# Table of maximum shift of a host atom and outward shift of the neighbours for point defects in crystals that contain arsenic

Calculations with GFN1-xTB in tblite provided the maximum shift of a host atom and outward shift of the neighbours of the 11 point defects in crystals that contain arsenic listed here.

<table>
<tr><th>crystal</th><th>crystal structure</th><th>defect</th><th>max. shift of a host atom (Å)</th><th>mean outward shift of neighbours (Å)</th></tr>
<tr><td>BAs</td><td>zinc blende</td><td>B-on-As antisite, cell of 54 atoms</td><td>0.24</td><td>-0.241</td></tr>
<tr><td>Al3Ga5As8</td><td>P3m1</td><td>Ga-on-Al antisite (site 3 of 3), cell of 48 atoms</td><td>0.07</td><td>0.067</td></tr>
<tr><td>B5SbAs4</td><td>R3m</td><td>B vacancy (site 3 of 5), cell of 29 atoms</td><td>0.15</td><td>-0.146</td></tr>
<tr><td>Al2GaAs3</td><td>C2/m</td><td>As-on-Ga antisite, cell of 30 atoms</td><td>0.06</td><td>0.004</td></tr>
<tr><td>GaAlAs2</td><td>Cm</td><td>As vacancy (site 4 of 4), cell of 31 atoms</td><td>0.85</td><td>-0.414</td></tr>
<tr><td>Al2Ga2AsP3</td><td>Amm2</td><td>P-on-As antisite, cell of 32 atoms</td><td>0.05</td><td>-0.046</td></tr>
<tr><td>AlGa4As5</td><td>R3m</td><td>Ga-on-Al antisite, cell of 40 atoms</td><td>0.08</td><td>0.065</td></tr>
<tr><td>Ga4As3P</td><td>R3m</td><td>P vacancy, −0.5% biaxial strain in the (0001) plane, cell of 31 atoms</td><td>0.88</td><td>-0.364</td></tr>
<tr><td>In6AsP5</td><td>C222</td><td>P vacancy (site 2 of 3), cell of 23 atoms</td><td>0.59</td><td>-0.383</td></tr>
<tr><td>Al2AsP</td><td>P-4m2</td><td>P-on-As antisite, cell of 32 atoms</td><td>0.05</td><td>-0.053</td></tr>
<tr><td>Al6SbAs4P</td><td>C222</td><td>Al vacancy (next to 4 As), cell of 23 atoms</td><td>0.24</td><td>-0.169</td></tr>
</table>

Crystals with a larger maximum shift of a host atom mostly have a smaller outward shift of the neighbours. The tendency fails for the Ga-on-Al antisite in AlGa4As5 and the P-on-As antisite in Al2AsP. Although the Ga-on-Al antisite in AlGa4As5 has the larger maximum shift of a host atom, 0.08 Å against 0.05 Å, its outward shift of the neighbours of 0.065 Å is larger than the -0.053 Å of the P-on-As antisite in Al2AsP.